**Films with (110) faces: minimum direct gap, ionisation energy and electron affinity**

For 12 films with (110) faces, the table gives the minimum direct gap, ionisation energy and electron affinity as calculated in VASP at the LDA level. These calculations start from structures relaxed with PBE.

```
crystal,crystal structure,film,minimum direct gap (eV),ionisation energy (eV),electron affinity (eV)
BP(110),–,"11 Å, P at the surface",1.02,5.7,5.580
AlAs(110),zinc blende,6.1 Å,0.56,5.6,5.251
GaAs(110),zinc blende,6.1 Å,0.91,5.2,4.949
SiGeO4(110),C222_1,5.1 Å,4.00,8.8,4.805
InAs(110),zinc blende,8.7 Å,0.69,5.1,4.422
InP(110),zinc blende,8.4 Å,1.09,5.4,4.329
Pb2SeS(110),P4/mmm,9.2 Å,0.65,4.7,4.082
GaP(110),zinc blende,3.9 Å,1.95,5.8,3.998
MgTe(110),zinc blende,6.9 Å,2.31,5.9,3.617
SiC(110),zinc blende,"9.3 Å, H-capped",1.96,5.2,3.279
AlN(110),zinc blende,15.6 Å,2.81,5.9,3.250
Y2Si2O7(110),C2/m,16.3 Å,4.08,6.6,2.566
```

The minimum direct gap is largest for Y2Si2O7(110), at 4.08 eV, and smallest for AlAs(110), at 0.56 eV. Crystals with a higher ionisation energy mostly have a larger minimum direct gap as well.

The tendency does not hold for BP(110) and SiC(110). Although BP(110) has a higher ionisation energy (5.7 eV against 5.2 eV), its minimum direct gap of 1.02 eV is smaller than the 1.96 eV of SiC(110). The mean minimum direct gap is 3.35 eV among the 3 crystals that contain silicon and 1.33 eV among the rest.